The table below lists the elastic constant C13, elastic constant C11 and mean nearest-neighbour distance of 7 crystals of space group P4/mmm that contain oxygen, calculated with SevenNet-l3i5 in SevenNet 0.13.0.

| crystal | C13 (GPa) | C11 (GPa) | mean nearest-neighbour distance (Å) |
|---|---|---|---|
| Sr2NbGaO6 | 93 | 307.75 | 2.13 |
| Ba2HfVO6 | 92 | 250.27 | 2.18 |
| BaSrIr2O6 | 143 | 218.71 | 2.17 |
| TaNbO4F2 | 29 | 338.68 | 1.98 |
| SrHfAl2O6 | 106 | 311.65 | 1.99 |
| La2TiNiO6 | 129 | 317.74 | 2.09 |
| SrCaCu2O4 | 35 | 250.61 | 2.11 |

The data suggest an inverse link between mean nearest-neighbour distance and elastic constant C11, in the sense that a lower elastic constant C11 is mostly found together with a larger mean nearest-neighbour distance. The trend does not hold for all pairs. The mean nearest-neighbour distance of Sr2NbGaO6 is larger than that of SrCaCu2O4 (2.13 Å against 2.11 Å), but its elastic constant C11 is higher (307.75 GPa against 250.61 GPa). The largest mean nearest-neighbour distance in the table belongs to Ba2HfVO6 (2.18 Å), whereas the smallest mean nearest-neighbour distance is found for TaNbO4F2 (1.98 Å).

These calculations do not establish that each of the crystals can be prepared, and some have so far been described only on paper.